The table below lists the outward shift of the neighbours, maximum shift of a host atom and defect formation energy of 12 sulfur vacancies, all calculated with PET-OMAD-S+D3(BJ) in UPET.

| crystal | crystal structure | defect | mean outward shift of neighbours (Å) | max. shift of a host atom (Å) | defect formation energy (eV) |
|---|---|---|---|---|---|
| GeSnSeS3 | C2/m | S vacancy (next to 2 Ge and 1 Sn), cell of 23 atoms | 0.1 | 0.70 | 1.689 |
| WS2 | – | S vacancy, sheet, cell of 35 atoms | 0.0 | 0.07 | 2.303 |
| AlGa2InS6 | R3 | S vacancy (site 2 of 2), cell of 29 atoms | -0.1 | 1.08 | 2.663 |
| Mo4Se3S5 | P3m1 | S vacancy (site 5 of 5), cell of 35 atoms | 0.0 | 0.10 | 3.481 |
| WMoS4 | P-6m2 | S vacancy (next to 3 Mo), cell of 23 atoms | 0.0 | 0.05 | 3.483 |
| W3MoSe2S6 | Cm | S vacancy (site 5 of 6), cell of 35 atoms | 0.0 | 0.08 | 3.518 |
| WSeS | – | S vacancy, sheet, cell of 35 atoms | 0.0 | 0.10 | 3.613 |
| WMoSeS3 | P3m1 | S vacancy (site 2 of 3), cell of 23 atoms | 0.0 | 0.03 | 3.642 |
| W3MoS8 | Imm2 | S vacancy (site 2 of 4), cell of 23 atoms | 0.0 | 0.04 | 3.682 |
| W2SeS3 | Pmn2_1 | S vacancy (site 2 of 3), cell of 23 atoms | 0.0 | 0.05 | 3.745 |
| W2Mo2Se5S3 | Pm | S vacancy (site 1 of 3), cell of 23 atoms | 0.0 | 0.07 | 3.855 |
| W2Se3S | P3m1 | S vacancy, cell of 23 atoms | 0.0 | 0.04 | 3.982 |

In this set, the maximum shift of a host atom was largest for the S vacancy in AlGa2InS6, with 1.08 Å, and smallest for the S vacancy in WMoSeS3, with 0.03 Å. On the whole, the defect formation energy was lower where the maximum shift of a host atom was larger, although the tendency was not strict. Against this tendency, the S vacancy in WSeS had a larger maximum shift of a host atom than the S vacancy in WS2 (0.10 Å against 0.07 Å) but a defect formation energy that was higher (3.613 eV against 2.303 eV). The 9 crystals that contain tungsten had a mean maximum shift of a host atom of 0.06 Å, against 0.63 Å for the remaining crystals. The defect energies were for neutral defects, with atoms added or removed by exchange with the pure elements.